Each row gives the calculated electron affinity, ionisation energy and minimum direct gap for one of 6 films that contain lanthanum. The calculations used HSE06, run in the unnamed code. The structures used here are those obtained by relaxation with r2SCAN.

```
crystal        crystal structure    film  electron affinity (eV)  ionisation energy (eV)  minimum direct gap (eV)
LaNiBi(110)         half-Heusler   9.4 Å                   2.752                   3.436                     0.77
La3LuO6(010)                  Cm   7.7 Å                   1.035                   4.889                     3.86
La2SbTe3(100)             P4/nmm   8.8 Å                   4.289                   4.919                     0.63
KLaTiO4(100)              P4/nmm   5.7 Å                   1.230                   5.083                     4.04
LaYO3(11-20)               P-3m1   3.8 Å                   1.243                   5.093                     3.95
LaAlO3(11-20)               R-3c  10.7 Å                   1.964                   7.160                     5.20
```

The minimum direct gap ranges from 0.63 eV for La2SbTe3(100) to 5.20 eV for LaAlO3(11-20). Where the ionisation energy is higher, the minimum direct gap is mostly larger too. An exception is La2SbTe3(100). With a higher ionisation energy than LaNiBi(110) (4.919 eV and 3.436 eV), it has the smaller minimum direct gap (0.63 eV and 0.77 eV). With almost equal ionisation energies, 4.889 eV for La3LuO6(010) and 4.919 eV for La2SbTe3(100), the two crystals still differ markedly in minimum direct gap: 3.86 eV against 0.63 eV.